Below are the density of states near the Fermi level, mean nearest-neighbour distance and formation energy of 11 crystals that contain tantalum. All values come from r2SCAN calculations run in VASP 6.6.1.

```
crystal	structure	DOS within 0.2 eV of the Fermi level (states/eV per atom)	mean nearest-neighbour distance (Å)	formation energy (eV/atom)
Ta3Ge	Cu3Au type	0.84	2.89	-0.095
Ta2Ag	Fmmm	0.63	2.81	0.149
Ta2PtW	P4/mmm	0.76	2.79	-0.301
TaW	P3m1	0.82	2.74	0.346
Ta2NbAl6	C222	0.64	2.71	-0.100
Ti2TaSi6	C222	0.28	2.56	-0.503
TaTeO	Cmmm	0.53	2.31	-1.280
TaMoN	P4/nmm	0.25	2.20	-0.893
Ca2TaSnO6	P4/mmm	0.39	2.17	-2.637
Ta4CN2	I4/mmm	0.39	2.16	-0.921
TiTaVC3	Imm2	0.37	2.14	-0.796
```

The highest formation energy in the table belongs to TaW, at 0.346 eV/atom, and the lowest to Ca2TaSnO6, at -2.637 eV/atom. Across the table, the formation energy tends to be higher in crystals whose mean nearest-neighbour distance is larger. The tendency does not hold for TaTeO and TiTaVC3. Although the mean nearest-neighbour distance of TaTeO, 2.31 Å, is larger than that of TiTaVC3, 2.14 Å, its formation energy of -1.280 eV/atom is lower than the -0.796 eV/atom of TiTaVC3. Ta3Ge compared with TaW gives a second exception. Its mean nearest-neighbour distance is larger (2.89 Å against 2.74 Å), and its formation energy is nevertheless lower (-0.095 eV/atom against 0.346 eV/atom). The mean nearest-neighbour distance hardly differs between Ca2TaSnO6 (2.17 Å) and Ta4CN2 (2.16 Å), while the formation energy does: -2.637 eV/atom against -0.921 eV/atom.